Calculated mean nearest-neighbour distance and band gap for crystals with the zinc-blende structure

The rows hold 10 crystals with the zinc-blende structure. Their mean nearest-neighbour distance and band gap are calculated values, obtained with TM in VASP. The mean atomic mass was not computed. It is read off the chemical formula.

```
crystal  mean nearest-neighbour distance (Å)  mean atomic mass (u)  band gap (eV)
PbTe                                  3.1308                167.40          0.486
GaBi                                  2.7342                139.35          0.000
BN                                    1.5626                 12.41          4.422
ZnTe                                  2.6230                 96.49          1.636
SiC                                   1.8812                 20.05          1.283
MgS                                   2.4397                 28.18          3.689
AlP                                   2.3605                 28.98          1.580
InP                                   2.5455                 72.90          0.864
CdS                                   2.5388                 72.23          1.208
HgTe                                  2.8269                164.09          0.000
```

Where the mean atomic mass is higher, the band gap is mostly smaller. One exception is ZnTe. Its mean atomic mass is higher than that of SiC, 96.49 u against 20.05 u. Yet its band gap is larger, 1.636 eV against 1.283 eV.